Worked example: density of states near the Fermi level and work function of films with (100) faces

Using RPBE as implemented in VASP, the density of states near the Fermi level and work function were calculated for 8 films with (100) faces. The results are shown below. A relaxation with PBEsol preceded these calculations and provided the crystal structures.

| crystal | crystal structure | film | DOS within 0.2 eV of the Fermi level (states/eV per atom) | work function (eV) |
|---|---|---|---|---|
| ZrCuSiAs(100) | P4/nmm | 5.5 Å | 0.599 | 4.447 |
| Mn2RuGe(100) | Ama2 | 4.1 Å | 0.985 | 4.404 |
| Pd2SiGe(100) | P2_1 | 4.9 Å | 0.271 | 4.384 |
| TiNiSi2(100) | Pmn2_1 | 7.6 Å | 0.458 | 4.172 |
| YNi2B2C(100) | I4/mmm | 3.5 Å | 0.516 | 4.154 |
| TiVSi2(100) | Immm | 6.8 Å | 0.788 | 3.884 |
| HfTiN(100) | Cmmm | 10.4 Å | 0.639 | 3.446 |
| Nb2C(100) | Pnma | 21.7 Å | 0.484 | 3.117 |

In this table, the density of states near the Fermi level and the work function show no clear relation. The highest density of states near the Fermi level in the table is that of Mn2RuGe(100), at 0.985 states/eV per atom. At the other end stands Pd2SiGe(100), with 0.271 states/eV per atom.